This table gives calculated minimum direct gap, mean nearest-neighbour distance and ionisation energy for 14 films with (001) faces that contain oxygen. All values come from r2SCAN calculations that we run in the unnamed plane-wave code.

```
crystal,crystal structure,film,minimum direct gap (eV),mean nearest-neighbour distance (Å),ionisation energy (eV)
HfTiO4(001),P2/c,10.2 Å,3.2,1.8928,7.076
GeSnO4(001),P2_1/c,7.7 Å,1.7,1.8560,7.527
ScAl2InO6(001),P2_1/c,10.3 Å,2.4,1.8467,7.011
Na2Be2O3(001),P2_1/c,7.4 Å,3.7,1.7700,4.850
CdO(001),P4_2/mnm,7.2 Å,0.9,2.1132,5.926
TiO2(001),I4_1/amd,14.3 Å,2.1,1.9316,6.463
Al2O3(001),C2/m,22.0 Å,3.7,1.7715,6.845
ScVO4(001),I4_1/a,7.9 Å,2.8,1.7856,8.139
Mg2ZnO3(001),Immm,9.1 Å,1.9,2.0279,4.447
In2MoO6(001),P4_2/mnm,14.4 Å,1.6,1.9608,4.893
TaGaO4(001),P2/c,7.4 Å,3.5,1.8946,7.073
Sr3SiO(001),Pnma,10.6 Å,0.3,2.6361,1.898
GaBiO3(001),Pcca,19.8 Å,2.3,1.9031,4.860
ZrSeO(001),P2_13,8.7 Å,2.2,2.2111,4.859
```

Crystals with a larger mean nearest-neighbour distance tend to have a smaller minimum direct gap. The trend breaks for TaGaO4(001) and ScAl2InO6(001). Although the mean nearest-neighbour distance of TaGaO4(001) is larger (1.8946 Å, compared with 1.8467 Å for ScAl2InO6(001)), the minimum direct gap of TaGaO4(001) is larger (3.5 eV, compared with 2.4 eV).